The following 11 films that contain yttrium are shown with electron affinity and band gap. The calculations used PBE0@PBE and were run in GPAW 26.7.0. The structures were not relaxed with the method used here. They were relaxed with PBEsol first.

| crystal | crystal structure | film | electron affinity (eV) | band gap (eV) |
|---|---|---|---|---|
| Y2Si3N4O3(100) | P-42_1m | 7.6 Å | 2.23 | 3.378 |
| LaYO3(11-20) | P3m1 | 3.8 Å | 0.91 | 5.028 |
| YN(001) | – | 15 Å, Y at the surface | 2.44 | 1.855 |
| RbYCdAs2(010) | Cmc2_1 | 7.5 Å | 2.37 | 1.718 |
| YF3(10-10) | P-3m1 | 13.6 Å | 0.97 | 10.188 |
| Y2O3(0001) | R-3c | 5.0 Å | 0.76 | 4.185 |
| YIn2N3(010) | Immm | 9.6 Å | 3.02 | 1.964 |
| YAlN2(11-20) | P3m1 | 8.6 Å | 1.48 | 3.541 |
| YNbO4(001) | P2/c | 5.3 Å | 2.02 | 6.818 |
| YPO4(100) | – | 10 Å, O at the surface | 1.42 | 7.560 |
| Y2Si2O7(110) | C2/m | 16.1 Å | 1.32 | 6.742 |

The band gap and the electron affinity tend to run opposite. A larger band gap usually comes with a smaller electron affinity. An exception is YPO4(100). It has a larger band gap than Y2O3(0001) (7.560 eV and 4.185 eV), yet a larger electron affinity (1.42 eV and 0.76 eV). At 3.02 eV, the electron affinity of YIn2N3(010) is the largest here. The electron affinity of Y2O3(0001), 0.76 eV, is the smallest. Crystals that contain nitrogen, 4 of them, have a mean electron affinity of 2.29 eV. The remaining ones have a mean of 1.40 eV.